This table lists 11 crystals that contain zinc. For each one it gives the volume per atom, elastic constant C12 and elastic constant C13. All values were calculated with MACE-MPA-0 in MACE.

| crystal | structure | volume per atom (Å³) | C12 (GPa) | C13 (GPa) |
|---|---|---|---|---|
| MgZn2Cd2Te5 | R3m | 33.53 | 27.7 | 23.2 |
| ZnCdHgSe3 | P3m1 | 28.23 | 32.3 | 28.7 |
| ZnCd5Se4S2 | R3 | 27.71 | 37.9 | 28.6 |
| BaSrZn2Ge2 | P-6m2 | 26.94 | 30.1 | 22.0 |
| MgZn3TeS3 | P3m1 | 23.14 | 42.0 | 33.6 |
| MgZn2CdS4 | P3m1 | 22.42 | 45.7 | 38.3 |
| Mn4Zn3Au | P4/mmm | 14.58 | 106.0 | 100.2 |
| HfZnCu2O4 | P-3m1 | 13.12 | 90.4 | 120.9 |
| Zn2FeRu3Si2 | I4mm | 12.98 | 111.8 | 134.8 |
| ZnGa2GeO6 | P-6m2 | 11.36 | 218.1 | 52.5 |
| ZnCuSi2O6 | R3 | 9.34 | 170.4 | 94.5 |

Which crystal has the largest volume per atom? That's MgZn2Cd2Te5, at 33.53 Å³. The smallest belongs to ZnCuSi2O6, at 9.34 Å³. Put the volume per atom next to the elastic constant C12. Mostly, when one goes up, the other goes down. The trend isn't perfect. Compare ZnCdHgSe3 with BaSrZn2Ge2. Volume per atom: 28.23 Å³ and 26.94 Å³. Elastic constant C12: 32.3 GPa and 30.1 GPa. So ZnCdHgSe3 has the larger volume per atom, but its elastic constant C12 is higher. There are 3 crystals here that contain oxygen. On average their volume per atom is 11.27 Å³, against 23.69 Å³ for the remaining ones.